### Computed band gaps for a set of crystals that contain bromine

Calculated values (PBEsol+D3, GPAW 26.7.0) of the band gaps are tabulated for 14 crystals that contain bromine. The calculations used structures previously relaxed with r2SCAN. Unlike the other columns, the mean atomic mass is fixed by the formula.

| crystal | structure | band gap (eV) | mean atomic mass (u) |
|---|---|---|---|
| RbZn2BBr2O3 | R32 | 3.7 | 48.32 |
| Rb6Br5Cl | C2/m | 4.0 | 78.98 |
| Li2BrCl | P4/mmm | 5.5 | 32.31 |
| Cs2AgBiI4Br2 | I4/mmm | 0.8 | 125.01 |
| Sr2IBr2Cl | P3m1 | 3.0 | 82.90 |
| CaBr2 | rutile | 4.3 | 66.63 |
| Sr2IBr3 | P-6m2 | 3.0 | 90.31 |
| Li2BrCl | R-3m | 5.0 | 32.31 |
| Li2BrCl | Fd-3m | 5.1 | 32.31 |
| Li2BrCl | Imma | 5.2 | 32.31 |
| Cs2AgBiBr6 | Fm-3m | 1.2 | 106.21 |
| Rb6IBr5 | C2/m | 3.6 | 86.60 |
| CsAuBr3 | I4/mmm | 0.6 | 113.92 |
| Rb12IBr10Cl | C2/m | 3.6 | 82.79 |

The band gap of Li2BrCl (P4/mmm), 5.5 eV, is the largest band gap in the table. At the other end stands CsAuBr3 with 0.6 eV. A larger band gap tends to go with a lower mean atomic mass, though not in every case.

Rb6Br5Cl and RbZn2BBr2O3 run against this. Rb6Br5Cl has the larger band gap (4.0 eV against 3.7 eV), but its mean atomic mass, 78.98 u, is higher than the 48.32 u of RbZn2BBr2O3. Averaged over the 3 crystals that contain caesium, the band gap is 0.9 eV. Over the remaining crystals it is 4.2 eV.